I calculated the band gap and volume per atom of 6 crystals with the cubic perovskite structure with PBE+D3, using GPAW 26.7.0, and the table lists the results.

\begin{tabular}{lrr}
\hline
crystal & band gap (eV) & volume per atom (Å³) \\
\hline
KMgF3 & 7.0 & 13.2 \\
CsGeI3 & 0.6 & 42.7 \\
CsSnI3 & 0.3 & 48.4 \\
CsPbI3 & 1.3 & 50.5 \\
CsSrI3 & 3.7 & 51.7 \\
CsBaI3 & 3.6 & 59.1 \\
\hline
\end{tabular}

The largest band gap in the table belongs to KMgF3 (7.0 eV), the smallest to CsSnI3 (0.3 eV). The band gap does not follow the volume per atom in any clear way here. In the series CsGeI3 0.6 eV, CsSnI3 0.3 eV, CsPbI3 1.3 eV a single element descends its group, and the band gap rises at some steps and falls at others.

The band gaps from PBE+D3 tend to be smaller than measured band gaps.